### Calculated ionisation energy, electron affinity and minimum direct gap of films that contain tellurium

The table below gives the ionisation energy, electron affinity and minimum direct gap of 9 films that contain tellurium. All values were calculated with PBEsol in Quantum ESPRESSO.

```
crystal            crystal structure                    film  ionisation energy (eV)  electron affinity (eV)  minimum direct gap (eV)
Te5Se(100)                        C2                  11.8 Å                   5.065                    4.48                    0.679
GaCuTe2(110)                       –  8 Å, Te at the surface                   4.733                    3.92                    1.077
CdHg4Te4Se(11-20)                R3m                   4.6 Å                   5.113                    3.78                    1.333
Zn3Te2S(11-20)                  P3m1                   6.2 Å                   5.448                    3.74                    1.908
Sn4PbTe4Se(100)               I4/mmm                   4.4 Å                   4.598                    3.70                    0.946
Sc2Ni2SnTe(11-20)                R3m                   4.3 Å                   3.825                    3.59                    0.266
Mg2TeS(11-20)                      –   9 Å, S at the surface                   6.070                    3.38                    2.694
CaPbTeS(11-20)                     –   9 Å, S at the surface                   4.593                    3.13                    1.554
TeO2(001)                          –  9 Å, Te at the surface                   5.316                    2.92                    2.602
```

If one sorts the crystals by minimum direct gap, the ionisation energy mostly increases along with it: a larger minimum direct gap tends to come with a higher ionisation energy. One exception is CaPbTeS(11-20). Its minimum direct gap is larger than that of Te5Se(100) (1.554 eV against 0.679 eV), and still its ionisation energy, at 4.593 eV, is lower than that of Te5Se(100), at 5.065 eV. If we separate the 3 crystals that contain sulfur from the rest, their mean minimum direct gap is 2.052 eV, against 1.151 eV for the rest. The largest minimum direct gap in the table belongs to Mg2TeS(11-20), at 2.694 eV. The smallest belongs to Sc2Ni2SnTe(11-20), at 0.266 eV.